Results for point defects in crystals that contain silicon: gap between filled and empty levels and maximum atomic spin moment

The table lists gap between filled and empty levels and maximum atomic spin moment for 9 point defects in crystals that contain silicon. We compute all values with HSE06+D3(BJ) in VASP. The structures come from an earlier relaxation with r2SCAN, a different method from the one used here.

```
crystal     crystal structure                                      defect  gap between filled and empty levels (eV)  max. spin moment of an atom (μB)
Al2SiO5                  Pnma  Al vacancy (4-fold site), cell of 31 atoms                                       2.4                             0.742
Si3Ge3N8                   C2                  In-doped, cell of 28 atoms                                       1.1                             0.500
Mg3ZnSi4N8                 P1                                     6.25% O                                       0.8                             0.225
SiGe5N8                    Pm                                      10% In                                       0.7                             0.512
MgSiAs2                 I-42d                As vacancy, cell of 31 atoms                                       0.3                             0.114
SnSiO4                   Cmmm                Sn vacancy, cell of 23 atoms                                       0.2                             0.409
SiC               zinc blende                  Ga-doped, cell of 32 atoms                                       0.0                             0.072
MgZnSiO4                 Imma                Si vacancy, cell of 27 atoms                                       0.0                             0.434
Si3SnC4                 P-43m                  Al-doped, cell of 64 atoms                                       0.0                             0.033
```

We see a general tendency for a larger maximum atomic spin moment to go with a larger gap between filled and empty levels. Compare the Si vacancy in MgZnSiO4 with the As vacancy in MgSiAs2: the maximum atomic spin moment of the Si vacancy in MgZnSiO4 is larger (0.434 μB against 0.114 μB), and still its gap between filled and empty levels is smaller, at 0.0 eV against 0.3 eV.